We calculated the maximum zone-centre phonon frequency without LO shift and elastic constant C13 of 9 crystals of space group I4mm that contain silicon. The method was PET-OMat-S, and the runs were done in UPET 0.3.1.

```
crystal    max. phonon at Γ, no LO shift (cm⁻¹)  C13 (GPa)
PdWSi                                     301.0        186
CoPtRuSi6                                 359.6        144
CoNiIrSi6                                 377.1        140
TiCoRuSi6                                 403.7        116
NiRuSi3                                   416.7        108
LaNiPtSi2                                 315.6         98
LaGaNi2Si                                 335.6         90
EuGaNi2Si                                 349.5         84
LaNi2SiSn                                 327.0         84
```

The elastic constant C13 and the maximum zone-centre phonon frequency without LO shift do not track each other here. Knowing one tells you little about the other. In the table, NiRuSi3 has the highest maximum zone-centre phonon frequency without LO shift. That value is 416.7 cm⁻¹. At the other end sits PdWSi, with 301.0 cm⁻¹.